**Point defects in crystals that contain nitrogen: maximum gap near the Fermi level and distance to the site's neighbours**

We report calculated maximum gap near the Fermi level and distance to the site's neighbours for 11 point defects in crystals that contain nitrogen. Calculations used r2SCAN in the unnamed plane-wave code.

| crystal | crystal structure | defect | max. gap near the Fermi level (eV) | mean distance to neighbours (Å) |
|---|---|---|---|---|
| LiH3C3N3ClO3 | R3m | Br-doped, cell of 56 atoms | 5.084 | 2.1732 |
| AlN | wurtzite | Ga-doped, +2.4% biaxial strain in the (0001) plane, cell of 72 atoms | 4.249 | 1.9666 |
| AlGa5N6 | Cm | In-doped, cell of 48 atoms | 2.505 | 2.1052 |
| Ta3N5 | Cmcm | Zr-doped, cell of 48 atoms | 1.671 | 2.1719 |
| Sc2GaIn2N5 | R3m | S-doped, cell of 40 atoms | 1.270 | 2.4504 |
| Si2N2O | Cmc2_1 | 25% Ru | 1.064 | 1.9256 |
| GaN | wurtzite | Te-doped, cell of 36 atoms | 0.847 | 2.2595 |
| ZnGeN2 | Pna2_1 | Si-doped, cell of 32 atoms | 0.703 | 2.2550 |
| Sr6GaN5 | P6_3/mcm | C-doped, cell of 24 atoms | 0.606 | 1.9528 |
| Li3N | P6/mmm | C-doped, cell of 32 atoms | 0.416 | 2.1139 |
| InN | wurtzite | Rh-doped, cell of 36 atoms | 0.249 | 2.0016 |

Within this table, distance to the site's neighbours does not follow maximum gap near the Fermi level in any evident way. Br-doped LiH3C3N3ClO3 has the largest maximum gap near the Fermi level in the table (5.084 eV), and Rh-doped InN has the smallest maximum gap near the Fermi level (0.249 eV).